# Computed Young's modulus and volume per atom of selected crystals of space group Cc

Below are the Young's modulus and volume per atom of 8 crystals of space group Cc, each obtained from a PET-OMat-S+D3(BJ) calculation in UPET.

| crystal | Young's modulus (GPa) | volume per atom (Å³) |
|---|---|---|
| Cs3La3Si2Br4 | 19.2 | 39.83 |
| In3AsP2 | 74.3 | 26.52 |
| Cd4SnS6 | 46.4 | 24.39 |
| Ga4BiSb3 | 64.6 | 29.64 |
| TaNbSb2 | 170.3 | 20.78 |
| Al2GaAs3 | 100.4 | 22.83 |
| Cs3La3Si2Cl4 | 19.6 | 37.20 |
| Hg2SeS | 35.6 | 27.72 |

Where the Young's modulus is higher, the volume per atom is usually smaller. One case against the trend: for In3AsP2 the Young's modulus is 74.3 GPa and the volume per atom is 26.52 Å³, for Cd4SnS6 the Young's modulus is 46.4 GPa and the volume per atom is 24.39 Å³. The higher Young's modulus here comes with the larger volume per atom. Cs3La3Si2Br4 sits at the bottom in Young's modulus with 19.2 GPa. TaNbSb2 sits at the top with 170.3 GPa.